Table: band gap, electron affinity, surface energy and mean nearest-neighbour distance of films with (11-20) faces

The following table covers 9 films with (11-20) faces. It shows their calculated band gap, electron affinity, surface energy and mean nearest-neighbour distance, obtained with HSE06 in the unnamed plane-wave code.

| crystal | crystal structure | film | band gap (eV) | electron affinity (eV) | surface energy (J/m²) | mean nearest-neighbour distance (Å) |
|---|---|---|---|---|---|---|
| CsIBr2(11-20) | R-3m | 16.1 Å | 2.95 | 3.7 | 0.1 | 2.9776 |
| Pb5Te3Se2(11-20) | R-3m | 4.5 Å | 1.81 | 3.2 | 0.2 | 2.9258 |
| Mg2CdHgTe4(11-20) | P3m1 | 6.9 Å | 2.55 | 3.4 | 0.2 | 2.7569 |
| Zn2Cd2SeS3(11-20) | R3m | 8.0 Å | 2.80 | 3.7 | 0.4 | 2.3839 |
| GaCdSbSe(11-20) | R3m | 15.1 Å | 1.48 | 3.9 | 0.4 | 2.5503 |
| ZnInAsTe(11-20) | R3m | 6.4 Å | 1.41 | 4.1 | 0.4 | 2.5362 |
| SrTa2O6(11-20) | P-31m | 7.9 Å | 5.91 | 2.6 | 1.0 | 1.9708 |
| GaBiTeO6(11-20) | P312 | 7.8 Å | 3.49 | 4.4 | 1.1 | 1.9140 |
| In2O3(11-20) | R-3c | 8.3 Å | 2.09 | 5.4 | 1.4 | 2.0839 |

Of all the crystals here, In2O3(11-20) has the highest surface energy, with 1.4 J/m². The lowest surface energy is found for CsIBr2(11-20), with 0.1 J/m². For most crystals here, the mean nearest-neighbour distance and the surface energy change in opposite directions. A larger mean nearest-neighbour distance usually comes with a lower surface energy. Not every pair fits. Compare In2O3(11-20) (mean nearest-neighbour distance 2.0839 Å, surface energy 1.4 J/m²) with SrTa2O6(11-20) (mean nearest-neighbour distance 1.9708 Å, surface energy 1.0 J/m²). The mean nearest-neighbour distance is larger for In2O3(11-20), and yet the surface energy is higher. Of the crystals in the table, 3 contain oxygen. These have a mean surface energy of 1.2 J/m². The other crystals have a mean of 0.3 J/m².